What follows is a table of 18 crystals of three elements with their transverse speed of sound, maximum zone-centre phonon frequency without LO shift, volume per atom and longitudinal speed of sound. None of the values is measured. All were calculated at the SevenNet-l3i5 level using SevenNet 0.13.0.

```
crystal           structure  transverse speed of sound (km/s)  max. phonon at Γ, no LO shift (cm⁻¹)  volume per atom (Å³)  longitudinal speed of sound (km/s)
VCr2N3                  R32                              5.26                                   612                  8.27                                9.63
YAlO3      cubic perovskite                              4.82                                   726                 10.29                                8.28
Sc2AlN3                  R3                              4.19                                   661                 12.67                                8.24
Nb4CN3                Pm-3m                              3.32                                   499                 11.11                                7.16
Zr2MoN3                Immm                              3.49                                   501                 11.76                                7.09
Zr4HfN5                R-3m                              3.83                                   480                 12.16                                6.99
ScInO3                  R3c                              3.43                                   595                 12.60                                6.71
CoIrMo                 Imma                              2.76                                   369                 13.76                                5.38
V6NiSn                 Pm-3                              2.20                                   231                 14.00                                5.29
NbAgRu2             Heusler                              1.86                                   211                 16.03                                5.03
Mn3Ni3Ge2              R-3m                              2.03                                   275                 11.47                                4.82
Ni2PdPt                C2/m                              2.22                                   246                 13.52                                4.65
Sr2NF                 Fd-3m                              2.69                                   401                 19.34                                4.63
Si3Ge3Sn2              P3m1                              2.37                                   391                 25.09                                4.53
CoCu3Pt3               Imm2                              1.58                                   240                 13.48                                4.16
Sr2AsF               P4/mmm                              2.25                                   212                 26.53                                4.07
Ga2In3As5              Imm2                              2.18                                   225                 27.21                                4.03
Gd2TeSe                R-3m                              1.67                                   165                 27.64                                3.37
```

If we compare the maximum zone-centre phonon frequency without LO shift with the transverse speed of sound, we find that the two rise together for the most part. The tendency does not always hold. For Mn3Ni3Ge2 the maximum zone-centre phonon frequency without LO shift is 275 cm⁻¹, for Sr2AsF it is 212 cm⁻¹. The transverse speed of sound of Mn3Ni3Ge2 is 2.03 km/s, which is lower than the 2.25 km/s of Sr2AsF. Averaged over the 6 crystals that contain nitrogen, the maximum zone-centre phonon frequency without LO shift comes to 526 cm⁻¹. For the remaining crystals the mean is 324 cm⁻¹.